Each row of the table is one of 13 crystals of space group R-3m. The columns give the Debye temperature, elastic constant C12 and band gap. All entries were obtained with PBEsol in VASP.

| crystal | elastic Debye temperature (K) | C12 (GPa) | band gap (eV) |
|---|---|---|---|
| K4HgAs2 | 156.87 | 9.33 | 0.736 |
| CsBiSe2 | 180.38 | 16.78 | 0.992 |
| CdPbS2 | 233.68 | 54.11 | 0.729 |
| ScTlSe2 | 233.83 | 25.23 | 0.320 |
| NaSbSe2 | 243.13 | 23.56 | 0.579 |
| Mg2ZnCdSe4 | 294.76 | 51.40 | 0.408 |
| SnP3 | 310.24 | 37.04 | 0.000 |
| Sr2NCl | 325.74 | 31.55 | 1.774 |
| Sr2HN | 340.79 | 26.58 | 1.743 |
| NaYS2 | 364.58 | 29.10 | 2.139 |
| GaInCu2O4 | 379.86 | 86.59 | 0.462 |
| MgSnN2 | 650.33 | 93.43 | 1.901 |
| Y2ScAlN4 | 674.64 | 127.02 | 0.173 |

Sorted by elastic constant C12, the table starts with K4HgAs2 at 9.33 GPa. It ends with Y2ScAlN4 at 127.02 GPa. Crystals with a higher Debye temperature mostly have a higher elastic constant C12 as well.

Sr2HN does not fit this pattern when set beside CdPbS2. Its Debye temperature is higher, 340.79 K against 233.68 K. Its elastic constant C12 is lower, 26.58 GPa against 54.11 GPa. A further counterexample is NaYS2 compared with Mg2ZnCdSe4. The Debye temperature of NaYS2 is 364.58 K. The Debye temperature of Mg2ZnCdSe4 is 294.76 K. Even so, the elastic constant C12 of NaYS2 is lower: 29.10 GPa for NaYS2 against 51.40 GPa for Mg2ZnCdSe4. The 4 crystals that contain nitrogen have a mean elastic constant C12 of 69.64 GPa. The others have a mean of 37.02 GPa.